For 13 crystals of space group P-4m2, the minimum direct gaps were calculated with LDA using FLEUR MaX-R8.1. The results are collected in the following table. The geometries were not optimized with the present method. They had been relaxed with PBE in advance. The mean atomic mass is obtained from the formula of each compound and is therefore not an outcome of the calculations.

```
crystal  minimum direct gap (eV)  mean atomic mass (u)
GaAlSb2                      0.2                    85
AlInAs2                      0.3                    73
Al2SbP                       0.5                    52
Si7Ge                        0.6                    34
Zn2TeSe                      0.6                    84
GaAlAs2                      0.6                    62
ZrGeO4                       0.9                    38
GaAlP2                       1.6                    40
ZrSnO4                       1.7                    46
MgZnO2                       1.8                    30
YNbO4                        2.0                    41
GaAlN2                       2.6                    31
ScAlN2                       2.8                    25
```

The minimum direct gap ranges from 0.2 eV for GaAlSb2 to 2.8 eV for ScAlN2. As a rule, though not without exceptions, a higher mean atomic mass is accompanied by a smaller minimum direct gap. A counterexample is provided by ZrSnO4 and Si7Ge. The former has the higher mean atomic mass, 46 u as opposed to 34 u, but the larger minimum direct gap, 1.7 eV as opposed to 0.6 eV.